Listed below are 14 crystals that contain nitrogen together with their density of states near the Fermi level and formation energy. Each value comes from a calculation with PBEsol in Quantum ESPRESSO. Not all of these crystals are known to be makeable. Some exist only on paper, and calculations of this kind do not settle the question.

```
crystal,DOS within 0.2 eV of the Fermi level (states/eV per atom),formation energy (eV/atom)
Li6BiN (P-6m2),0.1,-0.2477
B2AsN (R3m),0.1,0.0718
MgHf3N4 (Pm-3m),0.1,-1.8352
Al3BAs2N2 (Pmm2),0.2,-0.3888
BN (WC type),0.2,1.0918
Zr3Hf2N5 (Immm),0.3,-1.9705
HfNbWN3 (Imm2),0.4,-1.0733
Hf4VN5 (R-3m),0.4,-1.7765
Hf2Nb2N3 (R3m),0.5,-1.2714
ZrVRuN3 (P-6),0.6,-0.6003
Re3S3N2 (P-62m),0.6,0.5699
NaSe3N (R-3c),0.7,0.2050
SrCoNO2 (P4/mmm),0.7,-1.1161
Ru2N (I4_1/amd),1.2,0.3931
```

The highest formation energy in the table belongs to BN (1.0918 eV/atom), and the lowest belongs to Zr3Hf2N5 (-1.9705 eV/atom). The density of states near the Fermi level does not follow the formation energy in any clear way across this set. Taking the 5 crystals that contain hafnium as one group, their mean formation energy is -1.5854 eV/atom. The remaining crystals have a mean of -0.0024 eV/atom.